In this example, 11 point defects in crystals that contain copper are compared. Their distance to the site's neighbours and change in volume per atom were calculated with SevenNet-l3i5, using SevenNet.

```
crystal	crystal structure	defect	mean distance to neighbours (Å)	change in volume (%)
SrCaCu2O4	I4/mmm	25% Au	2.068	4.181
BaCu2As2	I4/mmm	Sb-doped, cell of 25 atoms	2.774	2.001
CaCuP	P6_3/mmc	Pd-doped, cell of 24 atoms	2.398	1.208
GaCuTe2	I-42d	10% Ag	2.770	1.206
CdCu2SnS4	I-42m	Pb-doped, cell of 32 atoms	2.606	1.057
Cu2ZnSnS4	I-4	Sb-doped, cell of 32 atoms	2.542	0.478
BaCu4As2	R-3m	Si-doped, cell of 28 atoms	2.482	-0.704
BaCu6As2	P4/mmm	P-doped, cell of 36 atoms	2.332	-0.752
CuAsN2	I-42d	Si-doped, cell of 32 atoms	1.758	-1.222
InCuO2	P6_3/mmc	Co-doped, cell of 32 atoms	2.153	-2.196
SrCu5	P6/mmm	25% Zr	3.102	-3.553
```

The change in volume per atom does not follow the distance to the site's neighbours in any clear way for the crystals listed here. The smallest distance to the site's neighbours in this set, 1.758 Å, belongs to Si-doped CuAsN2, and the largest distance to the site's neighbours, 3.102 Å, belongs to SrCu5 with 25% Zr.